## Crystals of space group P4mm and their maximum atomic spin moments

For 6 crystals of space group P4mm I have computed the maximum atomic spin moments with PBE, using PySCF. The results are collected in the table below. I did not relax the structures with the method used for the properties but beforehand, with PBEsol. Note that only the mean atomic mass is not calculated here: it is determined by the formula.

| crystal | mean atomic mass (u) | max. spin moment of an atom (μB) |
|---|---|---|
| EuSnCl2O2 | 62.3 | 6.59 |
| Fe2Ni3Pt3 | 109.1 | 3.24 |
| MnFeNiPt | 91.1 | 3.73 |
| MnFeNiPd | 69.0 | 3.81 |
| Fe2Pd3Pt3 | 127.0 | 3.43 |
| EuHfCl2O2 | 72.2 | 6.95 |

No crystal in the table exceeds EuHfCl2O2 in maximum atomic spin moment (6.95 μB), and none falls below Fe2Ni3Pt3 (3.24 μB). On the whole, crystals with a larger maximum atomic spin moment have a lower mean atomic mass, although there are exceptions. A counterexample: Fe2Pd3Pt3 (maximum atomic spin moment 3.43 μB, mean atomic mass 127.0 u) and Fe2Ni3Pt3 (maximum atomic spin moment 3.24 μB, mean atomic mass 109.1 u). The maximum atomic spin moment of Fe2Pd3Pt3 is larger, yet its mean atomic mass is higher. Averaged over the 3 crystals that contain platinum, the maximum atomic spin moment is 3.47 μB. For the remaining crystals the mean is 5.78 μB. Some of these crystals exist only on paper, and calculations of this kind cannot settle whether all of them can be made.